Crystals of space group P3m1 that contain nitrogen and their lattice parameter a, Young's modulus and elastic constant C44

This table gives lattice parameter a, Young's modulus and elastic constant C44 for 13 crystals of space group P3m1 that contain nitrogen. The values are not measured. They were calculated with PET-OMAD-S, using UPET.

| crystal | a (Å) | Young's modulus (GPa) | C44 (GPa) |
|---|---|---|---|
| Al2GaAs2N | 3.7089 | 88 | 34.9 |
| AlWCN | 3.1126 | 143 | 25.0 |
| AlGa2In3N6 | 3.3400 | 178 | 56.4 |
| Al4Ga2P5N | 3.7526 | 102 | 35.9 |
| TiNbCN | 2.9530 | 345 | 91.4 |
| HfV2CN2 | 3.0407 | 403 | 188.5 |
| Ga6AsPN4 | 3.3838 | 153 | 59.9 |
| ZrTiNbN3 | 3.0902 | 337 | 186.8 |
| AlGaIn4N6 | 3.4038 | 157 | 50.2 |
| GaInSbN | 3.8824 | 49 | 12.0 |
| Zr2VCN2 | 3.1536 | 371 | 182.2 |
| Ti2WCN2 | 3.0123 | 367 | 177.8 |
| Hf3VC2N2 | 3.0494 | 274 | 49.5 |

The Young's modulus and the lattice parameter a tend to move in opposite directions: a higher Young's modulus usually goes with a smaller lattice parameter a. Compare Zr2VCN2 and Hf3VC2N2. Zr2VCN2 has the higher Young's modulus, 371 GPa against 274 GPa. Its lattice parameter a, however, is larger: 3.1536 Å against 3.0494 Å. The lattice parameter a is largest for GaInSbN, at 3.8824 Å, and smallest for TiNbCN, at 2.9530 Å. The mean lattice parameter a is 3.5786 Å for the 6 crystals that contain gallium and 3.0588 Å for the crystals that do not.